For 9 sheets that contain sulfur, we collect here the mean nearest-neighbour distance and effective hole mass as calculated with PBE using CP2K.

| crystal | mean nearest-neighbour distance (Å) | hole mass (mₑ) |
|---|---|---|
| Sn2SeS | 2.6727 | 0.277 |
| ReMoS4 | 2.3927 | 1.044 |
| PtS2 | 2.4013 | 0.853 |
| HfS2 | 2.5468 | 0.262 |
| WSeS | 2.4640 | 0.435 |
| HfPtSe3S | 2.5345 | 0.318 |
| ZrTiSn2S8 | 2.4960 | 0.701 |
| Zr2Hf2Se3S5 | 2.5840 | 0.216 |
| NbReS4 | 2.4127 | 1.870 |

Looking down the table, the crystals with a larger mean nearest-neighbour distance mostly show a smaller effective hole mass. Still, there are departures from the trend, such as Sn2SeS and HfS2. Here Sn2SeS has the larger mean nearest-neighbour distance, at 2.6727 Å against 2.5468 Å, while its effective hole mass is larger, at 0.277 mₑ against 0.262 mₑ. Among these crystals, Sn2SeS has the largest mean nearest-neighbour distance at 2.6727 Å, while ReMoS4 has the smallest at 2.3927 Å.